**Computed degree of spin polarisation near the Fermi level and Fermi velocity of crystals that contain ruthenium**

Here 9 crystals that contain ruthenium appear with their degree of spin polarisation near the Fermi level and Fermi velocity, each computed with RPBE using SIESTA. Before these calculations, PBEsol relaxes the crystal structures.

```
crystal  structure  degree of spin polarisation (%)  mean Fermi velocity (×10⁵ m/s)
Ta2FeRu     P4/mmm                             37.7                           3.817
RuRe     CsCl type                              7.1                           4.239
V2FeRu      P4/mmm                             40.7                           2.305
Nb2FeRu     P4/mmm                             31.5                           3.297
CoNiRu2       P2/m                             10.8                           3.629
Co2RhRu       R-3m                             18.5                           3.457
MnAl2Ru     P4/mmm                             46.5                           3.536
Al2FeRu     P4/mmm                             53.1                           3.490
Fe2PdRu       Pmmm                              2.5                           2.883
```

The degree of spin polarisation near the Fermi level and the Fermi velocity show no clear relation in this table. The Fermi velocity ranges from 2.305 ×10⁵ m/s for V2FeRu to 4.239 ×10⁵ m/s for RuRe. Averaged over the 5 crystals that contain iron, the Fermi velocity is 3.158 ×10⁵ m/s. The remaining crystals average 3.715 ×10⁵ m/s. Along V2FeRu 2.305 ×10⁵ m/s, Nb2FeRu 3.297 ×10⁵ m/s, Ta2FeRu 3.817 ×10⁵ m/s, one element descends its group and the Fermi velocity rises step by step.